Crystals that contain vanadium: degree of spin polarisation near the Fermi level, net spin moment per atom and density of states near the Fermi level

We now look at 6 crystals that contain vanadium. Their degree of spin polarisation near the Fermi level, net spin moment per atom and density of states near the Fermi level, as given below, come from PBE+U calculations carried out in VASP 6.6.1. All structures had first been relaxed with PBE, and the calculations were then done on those structures. The mean atomic mass is simply worked out from the formula, so it is not a result of the calculations.

```
crystal	degree of spin polarisation (%)	net moment per atom (μB)	mean atomic mass (u)	DOS within 0.2 eV of the Fermi level (states/eV per atom)
VO2 (P4_2/mnm)	100	0.33	27.65	0.58
La2VRuO6 (P4/mmm)	68	0.10	52.58	0.38
VAuO2 (R-3m)	88	0.27	69.98	0.42
La2VMnO6 (P4/mmm)	100	0.60	47.97	0.30
TiVO4 (I-4m2)	100	0.17	27.13	0.61
La2VCrO6 (P4/mmm)	100	0.50	47.68	0.04
```

Crystals with a larger net spin moment per atom mostly have a higher degree of spin polarisation near the Fermi level as well, although this is a tendency rather than a strict rule. An exception appears with VAuO2 and TiVO4. The degree of spin polarisation near the Fermi level of VAuO2 is lower (88 %, against 100 % for TiVO4), even though VAuO2 has the larger net spin moment per atom (0.27 μB, against 0.17 μB).